For 9 crystals of space group P-43m that contain carbon, the density and lattice parameter a below were calculated with GFN1-xTB using tblite. Mean atomic masses follow from the formulas, not from the calculations.

| crystal | density (g/cm³) | a (Å) | mean atomic mass (u) |
|---|---|---|---|
| Sn7C | 6.23 | 6.078 | 105.4 |
| Ge3Sn4C | 6.08 | 5.772 | 88.1 |
| SiGe4C3 | 4.83 | 4.958 | 44.3 |
| Si4Ge3C | 3.65 | 5.382 | 42.8 |
| Ti4GeC3 | 4.15 | 4.934 | 37.5 |
| SiGe3C4 | 5.06 | 4.587 | 36.8 |
| Ti3SiC4 | 3.93 | 4.528 | 27.5 |
| Si3GeC4 | 3.70 | 4.515 | 25.6 |
| GeC7 | 4.56 | 3.850 | 19.6 |

The lattice parameter a is largest for Sn7C and smallest for GeC7, at 6.078 Å and 3.850 Å. Lattice parameter a and mean atomic mass tend to rise together: a larger lattice parameter a mostly means a higher mean atomic mass. Si4Ge3C is an exception: its lattice parameter a is larger than that of SiGe4C3 (5.382 Å against 4.958 Å), yet its mean atomic mass is lower (42.8 u against 44.3 u).